Minimum direct gaps of crystals of space group I-42d

For 6 crystals of space group I-42d, the minimum direct gaps were calculated with SCAN0, using VASP 6.6.1. The results are gathered in the table below. These calculations start from structures that had been relaxed with r2SCAN, not with the method used for the values themselves. Unlike the other columns, the mean atomic mass does not come from the calculations but from the formula of each crystal.

```json
[
  {"crystal": "NaInSe2", "mean atomic mass (u)": 73.9, "minimum direct gap (eV)": 3.2},
  {"crystal": "MgHgSe2", "mean atomic mass (u)": 95.7, "minimum direct gap (eV)": 2.4},
  {"crystal": "NaInS2", "mean atomic mass (u)": 50.5, "minimum direct gap (eV)": 4.0},
  {"crystal": "MgHgTe2", "mean atomic mass (u)": 120.0, "minimum direct gap (eV)": 2.2},
  {"crystal": "NaInO2", "mean atomic mass (u)": 42.5, "minimum direct gap (eV)": 3.8},
  {"crystal": "MgHgS2", "mean atomic mass (u)": 72.3, "minimum direct gap (eV)": 3.1}
]
```

There is a tendency in the table for the mean atomic mass to be lower where the minimum direct gap is larger. An exception is NaInSe2. Its minimum direct gap (3.2 eV) is larger than that of MgHgS2 (3.1 eV), while its mean atomic mass (73.9 u) is higher than that of MgHgS2 (72.3 u). The minimum direct gap ranges from 2.2 eV for MgHgTe2 to 4.0 eV for NaInS2. The series MgHgS2 3.1 eV, MgHgSe2 2.4 eV, MgHgTe2 2.2 eV differs in a single element, taken further down the same group each time. Along it the minimum direct gap drops at every step. If we take the 3 crystals that contain indium, their mean minimum direct gap is 3.7 eV. For the remaining crystals it is 2.6 eV.